Crystals that contain sulfur compared by formation energy, effective hole mass and minimum direct gap

This table covers 13 crystals that contain sulfur. Its columns give the formation energy, effective hole mass and minimum direct gap, computed with r2SCAN using the unnamed plane-wave code.

| crystal | structure | formation energy (eV/atom) | hole mass (mₑ) | minimum direct gap (eV) |
|---|---|---|---|---|
| Mg2AlAgS4 | I-42m | −1.3063 | 1.77 | 3.17 |
| MgZr2PbS6 | Pmm2 | −1.3727 | 0.99 | 2.09 |
| CuAsS2 | Pnma | −0.2417 | 0.96 | 0.45 |
| MgCdS2 | P3m1 | −1.2455 | 0.58 | 2.49 |
| CdPb5S6 | C2/m | −0.6883 | 0.49 | 1.21 |
| Hf2SN2 | P6_3/mmc | −2.0036 | 0.45 | 2.34 |
| Ga3CuP2S2 | P-4m2 | −0.6143 | 0.43 | 1.07 |
| Zn2Cd3Se2S3 | R3m | −0.8180 | 0.42 | 1.21 |
| ZnCuAgGeS4 | I-4 | −0.5154 | 0.38 | 0.73 |
| Cd5TeSe3S | Imm2 | −0.7215 | 0.27 | 0.91 |
| Zn2Cd3Te3S2 | R3m | −0.6117 | 0.26 | 0.37 |
| Zn3Te2S | P3m1 | −0.6388 | 0.25 | 0.86 |
| BeAu2SnS4 | I-4 | −0.3798 | 0.25 | 0.34 |

Put the minimum direct gap next to the formation energy. Where the minimum direct gap is larger, the formation energy is mostly lower. Compare Mg2AlAgS4 with Hf2SN2. The minimum direct gap is 3.17 eV for Mg2AlAgS4 and 2.34 eV for Hf2SN2. The formation energy is −1.3063 eV/atom for Mg2AlAgS4 and −2.0036 eV/atom for Hf2SN2. So here the trend breaks, since the formation energy of Mg2AlAgS4 is higher.

In the table, CuAsS2 has the highest formation energy. That value is −0.2417 eV/atom. At the other end sits Hf2SN2, with −2.0036 eV/atom. Group the crystals. The 3 that contain magnesium have a mean formation energy of −1.3082 eV/atom. The remaining ones have a mean of −0.7233 eV/atom.